Density of states near the Fermi level, surface energy, mean nearest-neighbour distance and work function, films that contain silicon

Entries: 8 films that contain silicon. For each, density of states near the Fermi level, surface energy, mean nearest-neighbour distance and work function as calculated with PBE (unnamed code).

| crystal | crystal structure | film | DOS within 0.2 eV of the Fermi level (states/eV per atom) | surface energy (J/m²) | mean nearest-neighbour distance (Å) | work function (eV) |
|---|---|---|---|---|---|---|
| PdPtSiGe(010) | P2_1/m | 5.4 Å | 0.45 | 1.192 | 2.41 | 4.58 |
| CoNiSi2(110) | Pmm2 | 8.7 Å | 0.57 | 1.235 | 2.31 | 4.88 |
| NiRu2Si6(100) | Immm | 7.7 Å | 0.41 | 1.252 | 2.34 | 4.86 |
| TiSiGe(001) | C2/c | 10.9 Å | 0.69 | 1.666 | 2.57 | 3.92 |
| TaWSi2Ge2(100) | C2/m | 12.3 Å | 0.56 | 1.696 | 2.64 | 4.24 |
| W3Si4Ge2(100) | C2/m | 16.0 Å | 0.51 | 2.073 | 2.61 | 4.53 |
| W2Si3Ge(010) | Amm2 | 11.5 Å | 0.56 | 2.087 | 2.56 | 4.34 |
| LuRu2Si2(100) | I4/mmm | 8.3 Å | 0.69 | 2.201 | 2.50 | 4.46 |

- The largest mean nearest-neighbour distance belongs to TaWSi2Ge2(100) (2.64 Å) and the smallest to CoNiSi2(110) (2.31 Å).
- Crystals with a larger work function mostly have a smaller mean nearest-neighbour distance.
- Counterexample: work function of W3Si4Ge2(100) is larger than that of W2Si3Ge(010) (4.53 eV, 4.34 eV), yet the mean nearest-neighbour distance of W3Si4Ge2(100) is larger (2.61 Å, 2.56 Å).